## Mean nearest-neighbour distance and electron affinity of films with (010) faces: calculated values

The table lists the mean nearest-neighbour distance and electron affinity of 12 films with (010) faces, which I calculated with PBEsol in VASP 6.6.1.

```
crystal         crystal structure                     film  mean nearest-neighbour distance (Å)  electron affinity (eV)
ScAlN2(010)                  C2/m                    4.5 Å                                1.985                   3.462
ScAl3N4(010)                   Cm                    8.0 Å                                1.870                   2.489
Cd2Pb3Se5(010)               C2/m                    6.0 Å                                2.756                   3.653
NaInI2(010)                     –  12 Å, Na at the surface                                3.173                   2.754
SrSnO2(010)                P2_1/m                    8.9 Å                                2.138                   1.977
Al3AsP2(010)                 Imm2                   11.8 Å                                2.361                   4.542
AlGaInAs3(010)               Imm2                    8.2 Å                                2.476                   4.098
LaLuY2O6(010)                  Cm                    5.5 Å                                2.153                   1.505
ScAlGaN3(010)                Imm2                    4.3 Å                                2.067                   2.519
Al4Sb2AsP(010)                 Cm                    6.2 Å                                2.460                   5.127
InAlN2(010)                    Cm                    6.6 Å                                1.905                   4.286
MgZnO2(010)                     –  11 Å, Mg at the surface                                1.931                   3.490
```

Knowing the mean nearest-neighbour distance of a crystal here says little about its electron affinity.